## Computed density of states near the Fermi level, band gap and mean nearest-neighbour distance, films with (11-20) faces

Here we list 14 films with (11-20) faces together with their density of states near the Fermi level, band gap and mean nearest-neighbour distance. The values are results of LDA calculations that we run in CP2K.

```
crystal         crystal structure   film  DOS within 0.2 eV of the Fermi level (states/eV per atom)  band gap (eV)  mean nearest-neighbour distance (Å)
CoSi2(11-20)            CdI2 type  7.0 Å                                                       0.70          0.000                                2.222
NiGe(11-20)                  R-3m  9.8 Å                                                       0.56          0.000                                2.350
LaHg2(11-20)               P6/mmm  7.5 Å                                                       0.83          0.000                                3.028
NiTe(11-20)             NiAs type  7.9 Å                                                       0.67          0.000                                2.503
Ni2AsP(11-20)               P-6m2  8.7 Å                                                       0.56          0.000                                2.239
AlNi(11-20)                  R-3m  4.1 Å                                                       0.87          0.000                                2.397
Ti2CO(11-20)                 R-3m  4.5 Å                                                       0.49          0.000                                2.050
SiGe2C(11-20)                P3m1  8.8 Å                                                       0.10          0.000                                2.039
Al(11-20)                     hcp  9.9 Å                                                       0.47          0.000                                2.721
Y(11-20)                      hcp  9.0 Å                                                       1.86          0.000                                3.374
NiTeSe(11-20)                P3m1  3.7 Å                                                       0.45          0.000                                2.328
MoP(11-20)                WC type  9.6 Å                                                       0.90          0.000                                2.396
MoC(11-20)                WC type  8.8 Å                                                       0.45          0.000                                2.107
Si3Ge2C(11-20)               P3m1  5.4 Å                                                       0.41          0.000                                2.126
```

The table shows a tendency for density of states near the Fermi level and mean nearest-neighbour distance to rise together. One departure is seen for CoSi2(11-20), whose density of states near the Fermi level of 0.70 states/eV per atom is higher than the 0.47 states/eV per atom of Al(11-20), while its mean nearest-neighbour distance of 2.222 Å is smaller than the 2.721 Å of Al(11-20). The tendency also fails for Ti2CO(11-20) and NiTeSe(11-20). Ti2CO(11-20) reaches a higher density of states near the Fermi level than NiTeSe(11-20), 0.49 states/eV per atom against 0.45 states/eV per atom, and still ends up with a smaller mean nearest-neighbour distance: 2.050 Å compared with 2.328 Å. At the top of the range for mean nearest-neighbour distance stands Y(11-20) with 3.374 Å. At the bottom stands SiGe2C(11-20) with 2.039 Å.